We consider here 8 films with (10-11) faces, whose density of states near the Fermi level, work function and surface energy were computed with PBEsol in VASP and are listed in the table that follows.

| crystal | crystal structure | film | DOS within 0.2 eV of the Fermi level (states/eV per atom) | work function (eV) | surface energy (J/m²) |
|---|---|---|---|---|---|
| AlGaFe3(10-11) | R-3m | 4.2 Å | 0.898 | 4.48 | 2.1 |
| Re(10-11) | hcp | 10.5 Å | 0.964 | 5.07 | 3.7 |
| PtTe(10-11) | R-3m | 6.8 Å | 0.454 | 4.36 | 0.7 |
| GeSb2Te4(10-11) | R-3m | 3.8 Å | 0.511 | 4.89 | 0.4 |
| TiO(10-11) | P-62m | 7.1 Å | 0.550 | 3.54 | 1.8 |
| Ca2P(10-11) | R-3m | 10.6 Å | 0.554 | 2.61 | 0.6 |
| PdRh(10-11) | R-3m | 7.0 Å | 1.798 | 5.10 | 2.2 |
| GeP3(10-11) | R-3m | 10.3 Å | 0.268 | 4.48 | 0.6 |

The extremes of surface energy are found in Re(10-11) (3.7 J/m²) and GeSb2Te4(10-11) (0.4 J/m²). The density of states near the Fermi level and the surface energy broadly rise together: where the one is higher, the other is usually higher as well. Compare GeSb2Te4(10-11) with GeP3(10-11). With 0.511 states/eV per atom against 0.268 states/eV per atom, GeSb2Te4(10-11) has a higher density of states near the Fermi level, yet its surface energy of 0.4 J/m² is lower than the 0.6 J/m² of GeP3(10-11).